Calculated formation energy and mean nearest-neighbour distance for crystals that contain bismuth

We calculated the formation energy and mean nearest-neighbour distance of 13 crystals that contain bismuth with RPBE, using SIESTA 5.4.2, and collect the values below.

\begin{tabular}{lrr}
\hline
crystal & formation energy (eV/atom) & mean nearest-neighbour distance (Å) \\
\hline
LaAl2BiO6 (R32) & -2.537 & 2.05 \\
LaFeBiO (P4/nmm) & -1.382 & 2.61 \\
Ba2AgAuBi2 (P-6m2) & -0.774 & 3.21 \\
Ba2AgAuBi2 (P-3m1) & -0.770 & 3.21 \\
TaPb2BiS6 (C2/m) & -0.609 & 2.59 \\
Na3Li3Bi2 (P3m1) & -0.408 & 3.07 \\
Pd6Bi3SbSe4 (Cm) & -0.351 & 2.62 \\
Pd3Bi2Se2 (C2/m) & -0.350 & 2.64 \\
Pb2BiSbS6 (C2/m) & -0.265 & 2.69 \\
Pb2BiPS6 (C2/m) & -0.189 & 2.50 \\
Pb2BiAsS6 (C2/m) & -0.176 & 2.62 \\
In7Au4Bi (Amm2) & -0.154 & 2.92 \\
Hf6BiSb (P-6m2) & -0.050 & 3.12 \\
\hline
\end{tabular}

The formation energy and the mean nearest-neighbour distance show no clear relation in this table. Going down the group in the series Pb2BiPS6 2.50 Å, Pb2BiAsS6 2.62 Å, Pb2BiSbS6 2.69 Å, the mean nearest-neighbour distance increases at every step.